Crystals of space group P3m1: computed minimum optical phonon frequency and maximum zone-centre phonon frequency without LO shift

We calculate the minimum optical phonon frequency and maximum zone-centre phonon frequency without LO shift of 9 crystals of space group P3m1 with Stillinger-Weber, using LAMMPS 22 Jul 2025, and collect the results in the table below. The formula fixes the mean atomic mass, so this column is not a calculated result.

| crystal | min. optical phonon at Γ (cm⁻¹) | mean atomic mass (u) | max. phonon at Γ, no LO shift (cm⁻¹) |
|---|---|---|---|
| Zn3HgS4 | 45 | 66 | 460.14 |
| CdZnS2 | 98 | 60 | 448.26 |
| ZnCd2S3 | 79 | 64 | 442.68 |
| ZnCd2HgSe4 | 40 | 101 | 311.55 |
| Zn3HgTe4 | 32 | 113 | 273.93 |
| ZnCdTe2 | 54 | 108 | 265.34 |
| Cd3HgSe4 | 41 | 107 | 256.66 |
| Cd4Hg2Te5Se | 23 | 131 | 232.46 |
| Cd3HgTe4 | 32 | 131 | 202.27 |

In most cases a higher minimum optical phonon frequency comes with a lower mean atomic mass. A case that does not fit is the comparison of ZnCdTe2 (minimum optical phonon frequency 54 cm⁻¹, mean atomic mass 108 u) with ZnCd2HgSe4 (minimum optical phonon frequency 40 cm⁻¹, mean atomic mass 101 u), where the higher minimum optical phonon frequency is accompanied by a higher mean atomic mass.

The largest value of the minimum optical phonon frequency belongs to CdZnS2 (98 cm⁻¹) and the smallest to Cd4Hg2Te5Se (23 cm⁻¹). Averaging over the 6 crystals that contain mercury, we obtain a minimum optical phonon frequency of 36 cm⁻¹. The remaining crystals average 77 cm⁻¹.